The values below are density of states near the Fermi level, maximum shift of a host atom and defect formation energy of 11 sulfur vacancies, computed with PBE as implemented in VASP 6.6.1.

```json
[
  {"crystal": "Zr2CS", "crystal structure": "P6_3/mmc", "defect": "S vacancy, cell of 31 atoms", "DOS within 0.4 eV of the Fermi level (states/eV per atom)": 0.267, "max. shift of a host atom (Å)": 0.03, "defect formation energy (eV)": 3.99},
  {"crystal": "Re3MoTe4S4", "crystal structure": "R3m", "defect": "S vacancy (next to 1 Mo and 2 Re), cell of 23 atoms", "DOS within 0.4 eV of the Fermi level (states/eV per atom)": 0.368, "max. shift of a host atom (Å)": 0.09, "defect formation energy (eV)": 3.64},
  {"crystal": "ScS", "crystal structure": "rock salt", "defect": "S vacancy, cell of 31 atoms", "DOS within 0.4 eV of the Fermi level (states/eV per atom)": 0.561, "max. shift of a host atom (Å)": 0.06, "defect formation energy (eV)": 3.57},
  {"crystal": "Hf2CS", "crystal structure": "R-3m", "defect": "S vacancy, cell of 27 atoms", "DOS within 0.4 eV of the Fermi level (states/eV per atom)": 0.312, "max. shift of a host atom (Å)": 0.03, "defect formation energy (eV)": 3.25},
  {"crystal": "ScVSi2S2", "crystal structure": "P4mm", "defect": "S vacancy (next to 4 Sc and 1 V), cell of 23 atoms", "DOS within 0.4 eV of the Fermi level (states/eV per atom)": 0.518, "max. shift of a host atom (Å)": 0.12, "defect formation energy (eV)": 2.56},
  {"crystal": "LiNbSO", "crystal structure": "Pmm2", "defect": "S vacancy, cell of 31 atoms", "DOS within 0.4 eV of the Fermi level (states/eV per atom)": 0.208, "max. shift of a host atom (Å)": 1.30, "defect formation energy (eV)": 1.93},
  {"crystal": "ZrWS2", "crystal structure": "Pmm2", "defect": "S vacancy (next to 4 W and 2 Zr), cell of 31 atoms", "DOS within 0.4 eV of the Fermi level (states/eV per atom)": 0.496, "max. shift of a host atom (Å)": 0.09, "defect formation energy (eV)": 1.89},
  {"crystal": "Co3S4", "crystal structure": "Fd-3m", "defect": "S vacancy, cell of 27 atoms", "DOS within 0.4 eV of the Fermi level (states/eV per atom)": 0.709, "max. shift of a host atom (Å)": 0.22, "defect formation energy (eV)": 1.68},
  {"crystal": "Cu2SeS", "crystal structure": "P3m1", "defect": "S vacancy (site 1 of 3), cell of 35 atoms", "DOS within 0.4 eV of the Fermi level (states/eV per atom)": 0.414, "max. shift of a host atom (Å)": 0.71, "defect formation energy (eV)": 0.95},
  {"crystal": "CuS2", "crystal structure": "Pa-3", "defect": "S vacancy, cell of 23 atoms", "DOS within 0.4 eV of the Fermi level (states/eV per atom)": 0.537, "max. shift of a host atom (Å)": 0.14, "defect formation energy (eV)": 0.91},
  {"crystal": "Li2CuS2", "crystal structure": "P-4m2", "defect": "S vacancy, −1.5% biaxial strain in the (001) plane, cell of 29 atoms", "DOS within 0.4 eV of the Fermi level (states/eV per atom)": 0.431, "max. shift of a host atom (Å)": 0.55, "defect formation energy (eV)": 0.66}
]
```

Most crystals with a higher defect formation energy show a smaller maximum shift of a host atom, although the pattern is not strict. The S vacancy in LiNbSO has a higher defect formation energy than the S vacancy in CuS2 (1.93 eV against 0.91 eV), yet its maximum shift of a host atom is larger: 1.30 Å against 0.14 Å.

Defect energies are for neutral defects, with atoms exchanged with the pure elements.